### Young's modulus, Debye temperature, bulk modulus and mean nearest-neighbour distance in a set of crystals that contain hydrogen

Listed here are 7 crystals that contain hydrogen with their Young's modulus, Debye temperature, bulk modulus and mean nearest-neighbour distance, calculated at the PET-OMat-S level using UPET.

| crystal | Young's modulus (GPa) | elastic Debye temperature (K) | bulk modulus (GPa) | mean nearest-neighbour distance (Å) |
|---|---|---|---|---|
| K3NaH4 (Pmmm) | 27.60 | 338 | 15.46 | 2.6791 |
| Ga2PbH2 (P-3m1) | 27.50 | 157 | 39.86 | 1.8873 |
| TiCuPbH6 (F-43m) | 59.94 | 305 | 61.00 | 1.8821 |
| TiCrH (Amm2) | 191.26 | 559 | 169.30 | 1.8420 |
| ZnSnH6 (Imma) | 43.59 | 351 | 23.57 | 1.8281 |
| ZnGeH6 (Imma) | 43.79 | 389 | 27.03 | 1.6868 |
| ZnSiH6 (Imma) | 40.47 | 446 | 24.81 | 1.6195 |

Where one crystal has a larger mean nearest-neighbour distance than another, its Debye temperature is in most cases lower. Compared with ZnGeH6, TiCrH has a larger mean nearest-neighbour distance, 1.8420 Å against 1.6868 Å. Its Debye temperature, however, is higher: 559 K for TiCrH and 389 K for ZnGeH6.